## Comparison of maximum shift of a host atom and outward shift of the neighbours across germanium vacancies in crystals that contain germanium

The table below lists the maximum shift of a host atom and outward shift of the neighbours of 13 germanium vacancies in crystals that contain germanium, as calculated with MACE-MPA-0 in MACE.

| crystal | crystal structure | defect | max. shift of a host atom (Å) | mean outward shift of neighbours (Å) |
|---|---|---|---|---|
| Si2Ge | P3m1 | Ge vacancy (site 2 of 2), cell of 23 atoms | 2.11 | −0.62 |
| SiGe15 | P3m1 | Ge vacancy (site 2 of 15), cell of 47 atoms | 2.10 | −0.59 |
| Ge5Sn | P2/m | Ge vacancy (site 1 of 5), cell of 23 atoms | 1.87 | −0.47 |
| LaAlGe | I4_1md | Ge vacancy, cell of 29 atoms | 0.34 | −0.33 |
| SiGe3 | P-4m2 | Ge vacancy (next to 2 Ge and 2 Si), cell of 31 atoms | 0.42 | −0.31 |
| Si5Ge3 | P3m1 | Ge vacancy (site 1 of 3), cell of 31 atoms | 0.31 | −0.27 |
| Co4Si3Ge | R3 | Ge vacancy, cell of 31 atoms | 0.14 | −0.05 |
| Ge3N4 | P6_3/m | Ge vacancy, cell of 27 atoms | 0.23 | −0.05 |
| Pt8Si5Ge3 | Pm | Ge vacancy (next to 2 Ge and 6 Pt), cell of 31 atoms | 0.17 | −0.02 |
| Ge2SiN4 | P2_1/m | Ge vacancy (site 1 of 2), cell of 27 atoms | 0.15 | 0.01 |
| Si3Ge3N8 | C2 | Ge vacancy (site 2 of 2), cell of 27 atoms | 0.23 | 0.05 |
| SiGe5N8 | F-43m | Ge vacancy (4-fold site), cell of 27 atoms | 0.11 | 0.11 |
| GeSnAsP | Cm | Ge vacancy, cell of 35 atoms | 0.42 | 0.14 |

Of the crystals listed, the Ge vacancy in Si2Ge has the largest maximum shift of a host atom (2.11 Å), while the Ge vacancy in SiGe5N8 has the smallest maximum shift of a host atom (0.11 Å). If the crystals are compared pairwise, the one with the larger outward shift of the neighbours mostly has the smaller maximum shift of a host atom. If the Ge vacancy in GeSnAsP is compared with the Ge vacancy in Co4Si3Ge, the tendency is seen to be reversed. The outward shift of the neighbours of the Ge vacancy in GeSnAsP (0.14 Å) is larger than that of the Ge vacancy in Co4Si3Ge (−0.05 Å), whereas its maximum shift of a host atom (0.42 Å) is larger than that of the Ge vacancy in Co4Si3Ge (0.14 Å). The 4 crystals that contain nitrogen have a mean maximum shift of a host atom of 0.18 Å, whereas the mean for the others is 0.88 Å.